The table below lists the maximum gap near the Fermi level, change in volume per atom and distance to the site's neighbours of 11 point defects in crystals that contain lithium, all calculated with PBEsol in Quantum ESPRESSO.

```
crystal    crystal structure                                             defect  max. gap near the Fermi level (eV)  change in volume (%)  mean distance to neighbours (Å)
Li2MnO2                P-3m1                                              25% N                                0.51                  -2.0                           2.0703
LiNbS3                   R-3                         Cd-doped, cell of 30 atoms                                0.68                   0.8                           2.6622
LiZnP           half-Heusler                                           12.5% Ga                                0.98                   1.6                           2.4831
LiNbO2              P6_3/mmc                         Si-doped, cell of 32 atoms                                1.20                  13.2                           2.5722
LiTaO3                   R3c                         Pb-doped, cell of 40 atoms                                2.42                   5.9                           2.5109
NaLiTa2O6                 R3                          W-doped, cell of 40 atoms                                2.58                   0.0                           1.9407
LiAlH4                  Cmm2  6.25% O, +0.75% biaxial strain in the (110) plane                                2.87                  -3.7                           1.7402
LiNbO3                  C2/m                         Cd-doped, cell of 30 atoms                                3.31                   4.4                           2.2630
Li2AlGaO4               C2/m                         Cd-doped, cell of 32 atoms                                3.90                   3.3                           2.1675
NaLi2F3               P2_1/m                         Pb-doped, cell of 24 atoms                                4.36                  22.1                           2.6778
Li2SiO3               Cmc2_1                          B-doped, cell of 36 atoms                                4.79                  -2.5                           1.4811
```

The change in volume per atom is largest for Pb-doped NaLi2F3, at 22.1 %, and smallest for LiAlH4 with 6.25% O, at -3.7 %. In most cases, the crystal with the larger change in volume per atom also has the larger distance to the site's neighbours. A counterexample is found in Cd-doped LiNbO3 and Cd-doped LiNbS3: 4.4 % against 0.8 % in change in volume per atom, so Cd-doped LiNbO3 has the larger change in volume per atom, but 2.2630 Å against 2.6622 Å in distance to the site's neighbours, so its distance to the site's neighbours is smaller.